### Crystals of space group Pm-3m that contain nitrogen and their calculated density and lattice parameter a

For 10 crystals of space group Pm-3m that contain nitrogen, the table reports density and lattice parameter a as obtained from calculations with MS2. These calculations were carried out in VASP 6.6.1. Mean atomic masses are fixed by the composition. They do not depend on the calculations.

```
crystal  mean atomic mass (u)  density (g/cm³)  a (Å)
Hf4CN3                     96            13.77   4.52
Hf4C3N                     96            13.18   4.58
ZrHf3N4                    85            12.32   4.51
Zr3HfN4                    64             8.93   4.55
YIn3N4                     61             7.71   4.72
ScIn3N4                    56             7.50   4.62
Zr4C3N                     52             6.78   4.67
Sc3InN4                    38             5.40   4.55
Ti4C3N                     30             5.04   4.30
Ca3GeN                     41             3.15   4.78
```

The data show a tendency for the mean atomic mass and the density to move together. A crystal with a higher mean atomic mass mostly has a higher density. The trend does not hold for Ca3GeN relative to Sc3InN4. The mean atomic mass is higher for Ca3GeN (41 u) than for Sc3InN4 (38 u). The density of Ca3GeN (3.15 g/cm³) is nonetheless lower than that of Sc3InN4 (5.40 g/cm³).

Density equals mean atomic mass divided by volume per atom. For Ca3GeN the volume per atom is 21.82 Å³, compared with 11.76 Å³ for Sc3InN4. This larger volume outweighs the heavier atoms of Ca3GeN. Ca3GeN is therefore the less dense crystal. Of the crystals listed, Hf4CN3 has the highest density, at 13.77 g/cm³. The lowest density belongs to Ca3GeN, at 3.15 g/cm³. The 4 crystals that contain hafnium have a mean density of 12.05 g/cm³. The remaining crystals average 5.93 g/cm³.